This table holds minimum optical phonon frequency, c-axis Drude plasma energy, c-axis phonon-limited resistivity at 300 K and mean nearest-neighbour distance of 10 crystals of space group I4_1/amd, all worked out by calculation in the unnamed code with PBEsol.

| crystal | min. optical phonon at Γ (cm⁻¹) | c-axis Drude plasma energy (eV) | c-axis phonon-limited resistivity at 300 K (μΩ cm) | mean nearest-neighbour distance (Å) |
|---|---|---|---|---|
| Sn | 45 | 8.550 | 13.83 | 3.0195 |
| LaGe2 | 56 | 5.038 | 25.47 | 2.7587 |
| LaGa2 | 51 | 3.605 | 89.60 | 2.7484 |
| LaSi2 | 113 | 5.287 | 19.55 | 2.6040 |
| SrSi2 | 126 | 2.842 | 47.67 | 2.5994 |
| CaSi2 | 115 | 3.158 | 42.71 | 2.5467 |
| Sc2N | 202 | 3.302 | 58.02 | 2.2035 |
| Ti2N | 221 | 2.702 | 38.05 | 2.0298 |
| TaB2 | 148 | 8.441 | 8.83 | 1.9858 |
| MoB2 | 154 | 5.370 | 43.51 | 1.9699 |

Broadly, as the minimum optical phonon frequency rises here, the mean nearest-neighbour distance falls. One exception: Sc2N has a higher minimum optical phonon frequency than TaB2, 202 cm⁻¹ against 148 cm⁻¹, but a larger mean nearest-neighbour distance, 2.2035 Å against 1.9858 Å.